The following Fermi velocity, mean nearest-neighbour distance, density and lattice parameter c of 13 crystals of the WC type were calculated with CP2K 2026.2 at the PBE level.

```
crystal,mean Fermi velocity (×10⁵ m/s),mean nearest-neighbour distance (Å),density (g/cm³),c (Å)
VC,2.9,2.118,5.6,2.675
TaC,3.7,2.269,13.9,2.868
NbC,3.6,2.283,7.4,2.884
AlP,11.5,2.565,2.9,3.048
MoP,6.1,2.461,7.2,3.195
TiCo,2.2,2.521,6.5,3.791
FeCo,2.4,2.499,8.3,4.232
CoMo,3.7,2.631,9.6,4.240
RhMo,4.8,2.747,11.1,4.459
IrMo,5.8,2.759,15.9,4.491
PtIr,3.3,2.770,21.3,4.549
AgMo,5.9,2.775,10.1,5.005
InCd,12.6,3.297,7.3,5.522
```

A larger mean nearest-neighbour distance generally goes with a larger lattice parameter c across these crystals. AlP and FeCo go against this tendency: AlP has the larger mean nearest-neighbour distance (2.565 Å against 2.499 Å), yet its lattice parameter c is smaller (3.048 Å against 4.232 Å). The lattice parameters c span 2.675 Å (VC) to 5.522 Å (InCd). The lattice parameter c increases steadily through CoMo 4.240 Å, RhMo 4.459 Å, IrMo 4.491 Å, where a single element descends its group. Averaged over the 3 crystals that contain carbon, the lattice parameter c is 2.809 Å, compared with 4.253 Å for the rest.